# Notes on point defects in crystals that contain oxygen: change in volume per atom and distance to the site's neighbours

This table gives the change in volume per atom and distance to the site's neighbours of 13 point defects in crystals that contain oxygen. The values are results of calculations with SevenNet-l3i5+D3(BJ) in SevenNet 0.13.0.

| crystal | crystal structure | defect | change in volume (%) | mean distance to neighbours (Å) |
|---|---|---|---|---|
| LaAlO3 | Imma | 12.5% Ce | -0.287 | 2.672 |
| MgZnCdO3 | P3m1 | La-doped, cell of 24 atoms | 4.291 | 2.275 |
| Ga4GeO8 | C2/m | Pb-doped, cell of 26 atoms | 6.139 | 2.245 |
| MgO | rock salt | Cu-doped, cell of 32 atoms | 0.473 | 2.122 |
| GdTaO4 | C2/c | 6.25% F | 1.288 | 2.097 |
| ScInO3 | R3c | Ga-doped, cell of 40 atoms | -1.472 | 2.077 |
| MgGeO3 | C2/m | 16.7% In | 3.296 | 2.047 |
| ScAlO3 | R32 | 16.7% F | 2.981 | 2.027 |
| Li2ZnGeO4 | Pc | 6.25% N | 0.552 | 1.974 |
| SiO2 | rutile | 6.25% F | 0.648 | 1.945 |
| AlGaO3 | R32 | 4.17% N | 0.597 | 1.939 |
| YTaO4 | P2/c | 12.5% N | 0.628 | 1.907 |
| LaVO4 | P2_1/c | P-doped, cell of 24 atoms | 5.520 | 1.740 |

The table gives no sign of a clear link between the change in volume per atom and the distance to the site's neighbours. Among these crystals, the distance to the site's neighbours of LaAlO3 with 12.5% Ce is largest, namely 2.672 Å. That of P-doped LaVO4 is smallest, namely 1.740 Å.